Density and mean nearest-neighbour distance in crystals of space group P3m1

What follows is a table of 9 crystals of space group P3m1. For each, the density and mean nearest-neighbour distance come from calculations with PBE, carried out in Quantum ESPRESSO.

```
crystal     density (g/cm³)  mean nearest-neighbour distance (Å)
HfSi2C3               5.813                                 1.83
Al3In3PN5             5.038                                 2.06
MgAl2GeC              3.444                                 2.30
Ga2AsP                4.580                                 2.41
Mg3Zn2CdS6            3.120                                 2.42
Si2Ge3Sn              4.453                                 2.46
AlTlAsP               5.426                                 2.52
FeNiPt               13.052                                 2.55
CdHgPCl               5.319                                 2.57
```

Among these crystals, no consistent link between the mean nearest-neighbour distance and the density stands out. No crystal here exceeds FeNiPt in density, which reaches 13.052 g/cm³, and none falls below Mg3Zn2CdS6, at 3.120 g/cm³. The crystals FeNiPt and CdHgPCl have nearly the same mean nearest-neighbour distance, 2.55 Å and 2.57 Å, yet their density differs clearly: 13.052 g/cm³ against 5.319 g/cm³.